Below are 10 sheets that contain hafnium with their minimum direct gap, ionisation energy and electron affinity, each calculated with LDA using GPAW 26.7.0. We took the structures as relaxed with PBE+D3(BJ) and did not relax them again.

| crystal | form | minimum direct gap (eV) | ionisation energy (eV) | electron affinity (eV) |
|---|---|---|---|---|
| HfTiS4 | 2 layers | 0.20 | 6.2 | 6.03 |
| Hf2TiS6 | single layer | 0.44 | 6.3 | 5.85 |
| Hf3TiS8 | 3 layers | 0.47 | 6.3 | 5.87 |
| ZrHf2TiS8 | single layer | 0.48 | 6.3 | 5.85 |
| Hf3Se2S4 | 2 layers | 0.67 | 6.0 | 5.50 |
| HfSe2 | 2 layers | 0.95 | 6.3 | 5.89 |
| HfS3 | single layer | 0.98 | 6.1 | 5.17 |
| HfSeS | 4 layers | 1.37 | 5.9 | 5.45 |
| HfS2 | parallel, S over S | 1.74 | 6.5 | 5.60 |
| HfO2 | 2 layers | 4.75 | 8.4 | 3.87 |

Crystals with a larger minimum direct gap mostly have a smaller electron affinity, though the trend is not strict. The trend does not hold for HfSe2 and Hf2TiS6. With 0.95 eV against 0.44 eV, HfSe2 has the larger minimum direct gap, and still its electron affinity, at 5.89 eV, is larger than that of Hf2TiS6, at 5.85 eV. If we split the table, the 4 crystals that contain titanium come to a mean minimum direct gap of 0.40 eV, compared with 1.74 eV for the remaining ones.